### Computed maximum shift of a host atom and defect formation energy for point defects in crystals that contain niobium

All values of maximum shift of a host atom and defect formation energy in the table refer to 9 point defects in crystals that contain niobium and were computed with MACE 0.3.16 at the MACE-MPA-0 level.

| crystal | crystal structure | defect | max. shift of a host atom (Å) | defect formation energy (eV) |
|---|---|---|---|---|
| KLi4NbO5 | P-1 | Li-on-Nb antisite, cell of 44 atoms | 0.49 | 11.14 |
| Nb2N | P-31m | Nb interstitial, cell of 28 atoms | 0.41 | 7.70 |
| K3Ta2NbB2O12 | Amm2 | B interstitial, cell of 41 atoms | 0.84 | 3.02 |
| TaNbCN | R3m | B interstitial, cell of 29 atoms | 1.42 | 2.40 |
| Nb4P3C | P3m1 | Nb vacancy (site 7 of 8), cell of 47 atoms | 0.21 | 2.14 |
| Nb3CN2 | P-6m2 | N interstitial, cell of 25 atoms | 0.31 | 1.99 |
| Ba2TiNbO6 | P4/mmm | H interstitial, cell of 31 atoms | 0.15 | 0.92 |
| LiNbO3 | R3c | H interstitial, cell of 41 atoms | 0.26 | -0.92 |
| Nb3Pb | Pm-3n | Nb-on-Pb antisite, cell of 32 atoms | 0.08 | -0.94 |

Across the table, the defect formation energy generally follows the maximum shift of a host atom: where the maximum shift of a host atom is larger, the defect formation energy is usually higher too. Not all pairs follow the trend. For the B interstitial in TaNbCN, the maximum shift of a host atom is larger than for the Li-on-Nb antisite in KLi4NbO5 (1.42 Å against 0.49 Å), while the defect formation energy of the B interstitial in TaNbCN (2.40 eV) is lower than that of the Li-on-Nb antisite in KLi4NbO5 (11.14 eV). For the 3 crystals that contain nitrogen, the mean maximum shift of a host atom amounts to 0.71 Å, whereas the other crystals have a mean of 0.34 Å.